The table lists the mean nearest-neighbour distance and maximum zone-centre phonon frequency without LO shift of 10 crystals that contain aluminium, calculated with PET-OMAD-S+D3(BJ) in UPET 0.3.1.

```
crystal             mean nearest-neighbour distance (Å)  max. phonon at Γ, no LO shift (cm⁻¹)
AlGa2InAs4 (P-4m2)                               2.4571                                   372
AlAs (wurtzite)                                  2.4332                                   365
GaAlAs2 (R3m)                                    2.4305                                   364
AlGa2As3 (P3m1)                                  2.4282                                   369
Al2AsP (P-4m2)                                   2.3780                                   424
AlGaInP3 (P3m1)                                  2.3657                                   443
Sc3Al3In2N8 (Cm)                                 2.0713                                   697
AlGaInN3 (P2_1)                                  1.9338                                   705
Ga3AlN4 (R3m)                                    1.9138                                   774
NaAlSi2N4 (I-4)                                  1.8197                                   872
```

Of all entries, AlGa2InAs4 has the largest mean nearest-neighbour distance, at 2.4571 Å. NaAlSi2N4 has the smallest, at 1.8197 Å. A larger mean nearest-neighbour distance generally goes with a lower maximum zone-centre phonon frequency without LO shift. Compare AlGa2InAs4 and GaAlAs2. The mean nearest-neighbour distance is larger for AlGa2InAs4 (2.4571 Å) than for GaAlAs2 (2.4305 Å), while the maximum zone-centre phonon frequency without LO shift is higher for AlGa2InAs4 (372 cm⁻¹) than for GaAlAs2 (364 cm⁻¹).